## Densities of states near the Fermi level of crystals of space group P-6

For 11 crystals of space group P-6, the densities of states near the Fermi level were computed at the r2SCAN level with VASP. The results are collected in the table. Structural relaxation was carried out in advance with PBE. The column of mean atomic masses is taken from the formulas and does not stem from the calculations.

| crystal | DOS within 0.2 eV of the Fermi level (states/eV per atom) | mean atomic mass (u) |
|---|---|---|
| Pd6SiGeSn | 0.207 | 95.33 |
| Ti3Co3Si2Ge | 0.616 | 49.91 |
| Ca3Hg3As2P | 0.349 | 100.31 |
| Sr3Hg3As2P | 0.360 | 116.16 |
| Ti6AlBSb | 0.588 | 49.64 |
| Hf6AlBSb | 0.398 | 136.72 |
| Co3W3Si2Ge | 0.908 | 95.24 |
| Ti6GaBSb | 0.610 | 54.39 |
| Ta2NbC3 | 0.565 | 81.81 |
| Pt6SiGeSn | 0.181 | 154.43 |
| Ba3Hg3As2P | 0.382 | 132.73 |

Crystals with a higher mean atomic mass tend to have a lower density of states near the Fermi level. This tendency is not followed by Hf6AlBSb and Pd6SiGeSn. Although Hf6AlBSb has the higher mean atomic mass (136.72 u against 95.33 u), its density of states near the Fermi level is higher (0.398 states/eV per atom against 0.207 states/eV per atom). Co3W3Si2Ge and Ti6AlBSb also depart from the tendency. Although a higher mean atomic mass is found for Co3W3Si2Ge (95.24 u against 49.64 u), its density of states near the Fermi level is higher, with 0.908 states/eV per atom against 0.588 states/eV per atom for Ti6AlBSb. Among the crystals listed, Co3W3Si2Ge has the highest density of states near the Fermi level, at 0.908 states/eV per atom, and Pt6SiGeSn the lowest, at 0.181 states/eV per atom.